For 13 crystals of two elements, the density, density of states near the Fermi level and volume per atom were calculated with SCAN+rVV10 using VASP. The results are given below. The mean atomic mass is derived from the formula of each crystal and is not a calculated quantity.

| crystal | structure | mean atomic mass (u) | density (g/cm³) | DOS within 0.2 eV of the Fermi level (states/eV per atom) | volume per atom (Å³) |
|---|---|---|---|---|---|
| TiSe2 | P4_2/mnm | 69 | 5.1 | 0.14 | 22.5 |
| GeTe | P3m1 | 100 | 5.5 | 0.13 | 30.2 |
| Rh2Ir | Immm | 133 | 16.4 | 0.98 | 13.5 |
| Ta3Ru | Fm-3m | 161 | 16.5 | 0.58 | 16.2 |
| Ta3Mo | Fm-3m | 160 | 15.7 | 1.01 | 16.9 |
| MnO | wurtzite | 35 | 4.4 | 0.05 | 13.4 |
| HfBe2 | P6/mmm | 66 | 8.5 | 0.51 | 12.8 |
| HfSi2 | P6_422 | 78 | 8.2 | 0.33 | 15.8 |
| TaSi2 | P6_422 | 79 | 9.2 | 0.34 | 14.2 |
| VO2 | P4_2/mnm | 28 | 4.7 | 0.44 | 9.7 |
| LiO | P4_2/mmc | 11 | 1.9 | 0.10 | 10.2 |
| Hf2Ni | I4/mcm | 139 | 13.5 | 0.88 | 17.0 |
| Te2C | CdI2 type | 89 | 7.1 | 0.57 | 20.8 |

The highest density of states near the Fermi level in the table belongs to Ta3Mo, at 1.01 states/eV per atom. The lowest density of states near the Fermi level belongs to MnO, at 0.05 states/eV per atom. The density of states near the Fermi level and the density generally rise together across the table. Te2C and TaSi2 run against this tendency: Te2C has the higher density of states near the Fermi level (0.57 states/eV per atom against 0.34 states/eV per atom), yet its density is lower (7.1 g/cm³ against 9.2 g/cm³). One more deviation occurs between Ta3Mo and Ta3Ru. Despite the higher density of states near the Fermi level of Ta3Mo (1.01 states/eV per atom, compared with 0.58 states/eV per atom for Ta3Ru), its density is lower: 15.7 g/cm³ against 16.5 g/cm³. The mean density of states near the Fermi level is 0.20 states/eV per atom among the 3 crystals that contain oxygen and 0.55 states/eV per atom among the others. Ta3Ru and Te2C match closely in density of states near the Fermi level (0.58 states/eV per atom, 0.57 states/eV per atom) but not in density (16.5 g/cm³, 7.1 g/cm³).